## Results for crystals of the NiAs type: degree of spin polarisation near the Fermi level and maximum atomic spin moment

Here are 6 crystals of the NiAs type. For each one we give the degree of spin polarisation near the Fermi level and maximum atomic spin moment, calculated with PBEsol in GPAW. We did not relax the structures with the same method. That step was done with PBE.

| crystal | degree of spin polarisation (%) | max. spin moment of an atom (μB) |
|---|---|---|
| NiPd | 78 | 0.85 |
| CoCu | 66 | 1.61 |
| CrSb | 30 | 2.65 |
| FePd | 65 | 2.89 |
| MnBi | 2 | 3.45 |
| MnPd | 46 | 3.70 |

The degree of spin polarisation near the Fermi level spans a range from 2 % for MnBi to 78 % for NiPd. Compare the degree of spin polarisation near the Fermi level with the maximum atomic spin moment. On the whole, a higher degree of spin polarisation near the Fermi level comes with a smaller maximum atomic spin moment.

Take FePd and CrSb. The degree of spin polarisation near the Fermi level of FePd is higher, 65 % against 30 %. But its maximum atomic spin moment is larger, 2.89 μB against 2.65 μB. Among the crystals that contain palladium, 3 in all, the mean degree of spin polarisation near the Fermi level is 63 %. Among the others it is 33 %.